All values of Poisson's ratio, elastic constant C44 and bulk modulus in the table refer to 11 crystals of space group R3m and were computed with LAMMPS 22 Jul 2025 at the EAM level.

```
crystal   Poisson's ratio  C44 (GPa)  bulk modulus (GPa)
Al3Cu3Ag            0.359       31.8                  97
AlCu3Ag             0.383       25.8                 107
Al2CoAg             0.337       37.4                 114
CoCuAg2             0.355       36.1                 126
CoCu2Ag2            0.367       32.7                 127
CoCu2Ag             0.382       28.5                 128
Fe2CoNi             0.354       40.5                 139
Fe2Co2Ni            0.353       41.8                 146
Fe2Co2Pd            0.352       44.7                 149
Fe2Co2Pt            0.369       42.4                 157
Ta3WMo3             0.314       93.9                 233
```

- The highest Poisson's ratio in the table is found for AlCu3Ag, at 0.383, and the lowest for Ta3WMo3, at 0.314.
- The Poisson's ratio tends to decrease as the elastic constant C44 increases, so that crystals whose elastic constant C44 is higher mostly show a lower Poisson's ratio.
- This trend does not hold for every pair, however. Of Fe2Co2Pt and Al2CoAg, Fe2Co2Pt has the higher elastic constant C44 (42.4 GPa against 37.4 GPa), yet its Poisson's ratio (0.369) is higher than that of Al2CoAg (0.337).